# Comparing formation energy, band gap and lattice parameter c across crystals of space group P4mm that contain fluorine

The table lists 15 crystals of space group P4mm that contain fluorine together with their formation energy, band gap and lattice parameter c. All values were calculated with PBE+D3(BJ) in VASP 6.6.1.

```
crystal	formation energy (eV/atom)	band gap (eV)	c (Å)
InCuCl2F2	-1.28	0.000	7.711
ScCuCl2F2	-2.18	0.000	7.955
CuSbCl2F2	-1.24	0.000	7.985
AlCuCl2F2	-1.77	0.881	8.023
LiSbBr2F2	-1.72	1.107	8.153
ScCuBr2F2	-2.12	0.000	8.358
CuSbBr2F2	-1.21	0.000	8.447
AgSbBr2F2	-1.28	0.000	8.451
CuSbI2F2	-1.13	0.000	8.747
AuSbBr2F2	-1.12	0.000	8.864
SrCa2SnF8	-3.34	3.802	9.492
Ca2CdSnF8	-2.93	2.262	9.588
Ca2SnPbF8	-3.02	3.360	9.786
Sr2SnPbF8	-3.10	3.427	10.068
Ba2SnPbF8	-3.12	3.445	10.620
```

The largest lattice parameter c in this set belongs to Ba2SnPbF8, and the smallest lattice parameter c belongs to InCuCl2F2. Their values are 10.620 Å and 7.711 Å. Sorting the rows by lattice parameter c reveals a pattern. Crystals whose lattice parameter c is larger tend to have a band gap that is larger, though not in every case. AuSbBr2F2 and LiSbBr2F2 go against this tendency. AuSbBr2F2 has the larger lattice parameter c of the two (8.864 Å and 8.153 Å), but its band gap of 0.000 eV is smaller than that of LiSbBr2F2, which is 1.107 eV. A useful pair is SrCa2SnF8 and Ca2CdSnF8. Their lattice parameter c is almost equal (9.492 Å and 9.588 Å), but the band gap is 3.802 eV for SrCa2SnF8 and 2.262 eV for Ca2CdSnF8. Of the crystals in the table, 3 contain lead. These have a mean lattice parameter c of 10.158 Å. The other crystals have a mean of 8.481 Å. Down the group, the lattice parameter c increases at every step: CuSbBr2F2 8.447 Å, AgSbBr2F2 8.451 Å, AuSbBr2F2 8.864 Å.